Crystals that contain rhenium, calculated densities of states near the Fermi level

The table below lists the densities of states near the Fermi level of 6 crystals that contain rhenium, calculated at the PBE level with GPAW. Before these calculations, all structures had been relaxed using PBEsol. The mean atomic mass is derived from the formula, not from the calculations.

```
crystal    structure  mean atomic mass (u)  DOS within 0.2 eV of the Fermi level (states/eV per atom)
ZrHfRe2W2       Imm2                168.30                                                        0.6
ZrVRe           Imma                109.46                                                        0.6
Re3B            Cmcm                142.36                                                        0.5
CoReSi2         P2_1                 75.33                                                        0.4
ReWO6         P4/mmm                 58.26                                                        0.2
ReMoO6          P4mm                 47.27                                                        0.2
```

Crystals whose mean atomic mass is higher mostly show a higher density of states near the Fermi level as well. This does not hold for every pair. Re3B has the higher mean atomic mass (142.36 u against 109.46 u for ZrVRe), yet its density of states near the Fermi level is lower: 0.5 states/eV per atom against 0.6 states/eV per atom.